Volume per atom and density of crystals of space group Im-3m

For this exercise I calculated the volume per atom and density of 14 crystals of space group Im-3m with PBE, running VASP, and collected the results in the table below. Unlike the other columns, the mean atomic mass needs no calculation beyond the formula.

```
crystal  volume per atom (Å³)  mean atomic mass (u)  density (g/cm³)
SiC4                      8.4                  15.2              3.0
Fe5Co3                   11.6                  57.0              8.2
CdC4                     13.2                  32.1              4.0
Pt4As                    18.2                 171.0             15.6
KSc3Si4                  19.9                  35.8              3.0
CsRh3                    20.4                 110.4              9.0
HgSi4                    22.1                  62.6              4.7
Mg7Se                    22.6                  31.1              2.3
SiSe4                    23.1                  68.8              5.0
As                       23.7                  74.9              5.3
TaIn4                    28.4                 128.0              7.5
Tb4S                     28.9                 133.6              7.7
K4BeCl3                  30.2                  34.0              1.9
K                        93.4                  39.1              0.7
```

Crystals with a higher mean atomic mass mostly have a higher density as well. Among the exceptions I count K and SiC4. Here the crystal with the higher mean atomic mass, K (39.1 u against 15.2 u), has the lower density (0.7 g/cm³ against 3.0 g/cm³). The atoms in K are heavier than those in SiC4, yet K is less dense. The larger volume per atom accounts for this: 93.4 Å³ against 8.4 Å³, and density is simply mean atomic mass over volume per atom.